Calculated maximum shift of a host atom and defect formation energy of point defects in crystals that contain antimony

We begin with a table of 8 point defects in crystals that contain antimony and their maximum shift of a host atom and defect formation energy. The values come from calculations with PET-MAD-S 1.6, carried out in UPET 0.3.1.

| crystal | crystal structure | defect | max. shift of a host atom (Å) | defect formation energy (eV) |
|---|---|---|---|---|
| AlGa2Sb3 | Imm2 | Sb vacancy (next to 1 Al and 3 Ga), cell of 29 atoms | 0.599 | 3.508 |
| BiSb3Te2Se4 | – | Se vacancy (site 1 of 4), sheet, cell of 19 atoms | 0.189 | 1.399 |
| Ti5AlSb2 | I4/mcm | Ti-on-Al antisite, cell of 32 atoms | 0.035 | 1.751 |
| Al4GaSb2As3 | Imm2 | As-on-Al antisite (next to 2 As and 2 Sb), cell of 30 atoms | 0.120 | 1.931 |
| BiSbSe3 | – | Bi vacancy, sheet, cell of 34 atoms | 0.156 | 2.251 |
| In3Sb2As | Imm2 | As-on-Sb antisite, +2.25% biaxial strain in the (001) plane, cell of 30 atoms | 0.140 | -0.142 |
| LiMgSb | half-Heusler | Mg-on-Li antisite, cell of 48 atoms | 0.239 | 0.626 |
| LaAgSb2 | P4/nmm | B interstitial, cell of 33 atoms | 0.053 | 2.757 |

- If we compare the defect formation energy with the maximum shift of a host atom, no clear pattern appears in this set of crystals.
- Among the crystals, 3 contain aluminium. Their mean defect formation energy is 2.397 eV, against 1.378 eV for the other crystals.
- The defect formation energy of the Sb vacancy in AlGa2Sb3, 3.508 eV, is the highest in the table, while that of the As-on-Sb antisite in In3Sb2As, -0.142 eV, is the lowest.

The defects are neutral, and their energies refer to atoms exchanged with the pure elements.